For 16 elemental crystals, the volume per atom and density were calculated with BLYP in the unnamed plane-wave code. The results are given below.

```
crystal	structure	volume per atom (Å³)	density (g/cm³)
Rb	fcc	96.4	1.47
K	bcc	78.5	0.83
Lu	bcc	30.2	9.61
Se	Pm-3n	23.5	5.59
Au	bcc	19.6	16.73
Al	bcc	18.2	2.46
Re	Pm-3n	15.8	19.58
Mn	I4/mmm	11.9	7.63
Cr	bcc	11.9	7.23
Fe	Fmmm	11.8	7.85
Ni	fcc	11.4	8.53
Mn	bcc	11.2	8.14
C	Pm-3n	8.2	2.44
Be	P6/mmm	8.1	1.84
Be	fcc	7.9	1.90
B	bcc	6.5	2.78
```

Sorting by density does not produce any recognizable order in the volume per atom. For any crystal, density equals mean atomic mass over volume per atom. In units of u and Å³ this ratio is multiplied by 1.6605 to give g/cm³. Re shows the highest density in the table (19.58 g/cm³). The lowest density belongs to K (0.83 g/cm³).